Data for crystals that contain lanthanum: density and mean nearest-neighbour distance

The table below lists the density and mean nearest-neighbour distance of 8 crystals that contain lanthanum, as I calculated them with PBEsol in VASP 6.6.1. Unlike the other columns, the mean atomic mass comes from the formula, not from the calculations.

```
crystal         structure  density (g/cm³)  mean nearest-neighbour distance (Å)  mean atomic mass (u)
LaPb3          Cu3Au type            10.86                                3.451                 190.1
LaCeRu2Sn2          P-6m2             9.12                                2.870                 119.8
La6ZnInC2          P4/mmm             6.35                                2.778                 103.8
La3Ni4Si4            Immm             6.43                                2.542                  69.4
LaLu5Sc2O12            Cm             8.16                                2.117                  64.8
Ba3LaTaAl3O12        Amm2             6.89                                2.093                  50.2
LaAl2Ga5O12            R3             6.00                                1.933                  36.7
NaLaTi2O6           Fm-3m             5.11                                2.089                  35.4
```

- I find that a higher mean atomic mass usually goes with a higher density here.
- I note La6ZnInC2 and LaLu5Sc2O12 as one departure from the rule. The mean atomic mass of La6ZnInC2 (103.8 u) is higher than that of LaLu5Sc2O12 (64.8 u), and still its density, 6.35 g/cm³, is lower than 8.16 g/cm³.
- The volume per atom explains the result. For La6ZnInC2 it is 27.1 Å³, for LaLu5Sc2O12 only 13.2 Å³, and this outweighs the heavier atoms of La6ZnInC2, so La6ZnInC2 is the less dense of the two.